## Results for crystals that contain antimony: shear modulus, mean nearest-neighbour distance and bulk modulus

The following table lists 10 crystals that contain antimony together with their shear modulus, mean nearest-neighbour distance and bulk modulus, values that were obtained from MACE-MPA-0 calculations carried out in MACE 0.3.16.

```
crystal             shear modulus (GPa)  mean nearest-neighbour distance (Å)  bulk modulus (GPa)
BaSrCa2Sb2O (I4mm)                 27.6                                2.839                42.9
Ga4InSb5 (I-4)                     23.9                                2.704                47.4
AlGa6Sb7 (Imm2)                    25.5                                2.684                49.8
Al2Ga3Sb3As2 (Cm)                  27.4                                2.550                53.2
Al3GaSb2As2 (Amm2)                 28.3                                2.546                58.2
Al2In2Sb2PN (P3m1)                 21.2                                2.346                59.7
Al6Sb3As2P (P31m)                  30.4                                2.486                65.1
ReMoSbS2 (Pm)                      49.2                                2.456                80.8
GaB3Sb3P (R3m)                     35.8                                2.169                97.1
InFeCo4NiSb (R3m)                  40.5                                2.527               170.5
```

Within this set, BaSrCa2Sb2O has the largest mean nearest-neighbour distance, at 2.839 Å, whereas GaB3Sb3P has the smallest mean nearest-neighbour distance, at 2.169 Å. Looking across the table, the bulk modulus is mostly lower where the mean nearest-neighbour distance is larger, even if this does not hold for every pair of crystals. An exception can be seen in InFeCo4NiSb compared with Al2In2Sb2PN, since InFeCo4NiSb has a larger mean nearest-neighbour distance (2.527 Å as opposed to 2.346 Å) but a higher bulk modulus (170.5 GPa as opposed to 59.7 GPa). Al3GaSb2As2 and InFeCo4NiSb share almost the same mean nearest-neighbour distance (2.546 Å as against 2.527 Å), and yet the bulk modulus of Al3GaSb2As2, 58.2 GPa, stands clearly apart from the 170.5 GPa of InFeCo4NiSb.